Lattice parameter c, density and mean nearest-neighbour distance of crystals of space group I4/m that contain scandium

Listed below are the lattice parameter c, density and mean nearest-neighbour distance of 6 crystals of space group I4/m that contain scandium, as calculated with PET-OMAD-S in UPET 0.3.1. Mean atomic masses are derived from the formulas and do not come from the calculations.

| crystal | c (Å) | density (g/cm³) | mean nearest-neighbour distance (Å) | mean atomic mass (u) |
|---|---|---|---|---|
| ScAu4 | 4.024 | 16.1 | 2.852 | 167 |
| ScAg4 | 4.027 | 9.2 | 2.881 | 95 |
| Sc4AlN5 | 4.422 | 4.3 | 2.155 | 28 |
| Sc4InN5 | 4.505 | 5.3 | 2.188 | 36 |
| YSc4N5 | 4.565 | 4.8 | 2.210 | 34 |
| Mg4Sc | 4.637 | 2.1 | 3.099 | 28 |

The highest density in the table belongs to ScAu4, at 16.1 g/cm³, and the lowest to Mg4Sc, at 2.1 g/cm³. On the whole, density follows mean atomic mass: where the mean atomic mass is higher, the density tends to be higher. Of the entries, 3 contain nitrogen. Their mean density is 4.8 g/cm³, while the remaining crystals average 9.1 g/cm³.